Shear modulus and entropy at 298 K of crystals of four elements

Calculations with PET-OMAD-S in UPET 0.3.1 provide the shear modulus and entropy at 298 K of 9 crystals of four elements, which are given in the table below.

```
crystal,shear modulus (GPa),entropy at 298 K (J/(K·mol of atoms))
K4CdAsP (R3m),7.6,45.21
In4SbAs2P (R3m),23.5,38.82
In4SbAs2P (P-42m),24.3,39.16
Ba2Mg4BiAs3 (Cm),28.0,37.54
Li2Al2SiGe (P-4m2),47.6,22.92
Y3ScNi4Bi4 (P-43m),52.9,37.04
GaB2SbAs2 (I-4m2),59.8,24.22
TaNbRu2Sb2 (P-4m2),59.9,32.87
Al3NiIrRu (P4mm),107.0,25.44
```

In general, a higher shear modulus goes together with a lower entropy at 298 K. Compare TaNbRu2Sb2 with Li2Al2SiGe. The shear modulus is higher for TaNbRu2Sb2 (59.9 GPa, against 47.6 GPa), while the entropy at 298 K of TaNbRu2Sb2 is higher (32.87 J/(K·mol of atoms), against 22.92 J/(K·mol of atoms)).